We calculated the density and formation energy of 17 crystals that contain carbon with PBE, using VASP 6.6.1, and the results are collected in the following table.

```
crystal       structure  density (g/cm³)  formation energy (eV/atom)
LiFeC2O6            R32            3.017                       −1.43
ZrSi2C3            P3m1            4.088                       −0.10
Ti2MoSi2C5          R3m            4.241                       −0.02
NbSi4SnC4          Imm2            4.613                        0.26
Si2Ge3Sn2C          R3m            4.873                        0.28
MgZr4AlC2         P-6m2            5.000                       −0.61
ZrTi2C3           P-3m1            5.531                       −0.85
HfSi2C3          P6_3mc            6.097                       −0.09
TiVMoC2             R3m            6.475                       −0.52
Zr5CN4           I4/mmm            7.061                       −1.61
TiRuCN              R3m            7.112                       −0.41
Ta2SiGe2PbC2         P2            8.231                        0.43
Hf3GeSnC3          P3m1            8.712                        0.09
TiTa3NbC5          Imm2           11.182                       −0.72
Ta3Mo2C5           Immm           12.084                       −0.34
W4MoAs4C           P3m1           12.628                        0.15
HfTa4WC6           P3m1           14.197                       −0.58
```

The density ranges from 3.017 g/cm³ for LiFeC2O6 to 14.197 g/cm³ for HfTa4WC6. Within this set, the formation energy does not vary in any consistent way with the density. Comparable values of the density (7.061 g/cm³ for Zr5CN4, 7.112 g/cm³ for TiRuCN) are accompanied by distinctly different values of the formation energy (−1.61 eV/atom and −0.41 eV/atom).

Calculations of this kind do not establish whether all of these crystals can be made, and some of them exist only on paper.